The table below lists the calculated bulk modulus, elastic constant C33, elastic constant C44 and elastic constant C13 of 11 crystals of three elements. All values were obtained with SevenNet-l3i5 in SevenNet.

```
crystal            bulk modulus (GPa)  C33 (GPa)  C44 (GPa)  C13 (GPa)
Sr4ZrO6 (R-3c)                   85.1     211.81      46.83         47
Ni2IrSi6 (I4/mmm)               166.1     210.89      31.10        163
Mg2PI (R3m)                      25.5      33.55       7.17          9
Al3NiAg (P3m1)                  114.0     157.13      33.83         82
TiSiO4 (R-3m)                   106.5     153.24      22.65         82
CdBiO3 (R3)                      94.2     105.16      25.89         63
HfNbN2 (P-6m2)                  248.7     446.16     116.42        144
TaNb2C3 (I4/mmm)                306.5     649.87     118.32        133
RbKBr2 (P4/mmm)                  14.8      35.89       2.75          5
ZnBeS2 (I-42d)                   77.3     102.19      52.60         60
Cu6SnSb (P4/mmm)                116.5     155.57      13.67         97
```

There is a general tendency for the elastic constant C13 to be higher in crystals whose bulk modulus is higher. An exception is found in TaNb2C3 and Ni2IrSi6. The bulk modulus is 306.5 GPa for TaNb2C3 and 166.1 GPa for Ni2IrSi6, so TaNb2C3 has the higher bulk modulus, while its elastic constant C13, 133 GPa, is lower than that of Ni2IrSi6, 163 GPa. Of all entries, RbKBr2 shows the lowest bulk modulus, 14.8 GPa, and TaNb2C3 the highest, 306.5 GPa.